### Films that contain phosphorus: minimum direct gap, ionisation energy and electron affinity

The table lists the minimum direct gap, ionisation energy and electron affinity of 6 films that contain phosphorus. All values were calculated with PBE in VASP. Relaxation of the structures was done earlier, using r2SCAN.

| crystal | crystal structure | film | minimum direct gap (eV) | ionisation energy (eV) | electron affinity (eV) |
|---|---|---|---|---|---|
| In3SbAsP(100) | Imm2 | 6.5 Å | 0.63 | 4.7 | 4.4 |
| CaCd2P2(11-20) | P-3m1 | 8.5 Å | 0.74 | 4.3 | 3.6 |
| AlGa3As2P2(010) | Cm | 9.8 Å | 1.25 | 5.2 | 4.3 |
| AlGaAsP(010) | Cm | 17.7 Å | 1.48 | 5.3 | 4.2 |
| InP(11-20) | wurtzite | 8.3 Å | 1.51 | 5.4 | 3.9 |
| Al2PN(11-20) | P3m1 | 5.2 Å | 1.63 | 5.4 | 3.9 |

The 3 crystals that contain aluminium have a mean ionisation energy of 5.3 eV. For the others, the mean is 4.8 eV. Crystals with a larger minimum direct gap tend to have a higher ionisation energy as well. Compare CaCd2P2(11-20) with In3SbAsP(100). With 0.74 eV against 0.63 eV, CaCd2P2(11-20) has the larger minimum direct gap. Its ionisation energy, however, is lower, at 4.3 eV against 4.7 eV.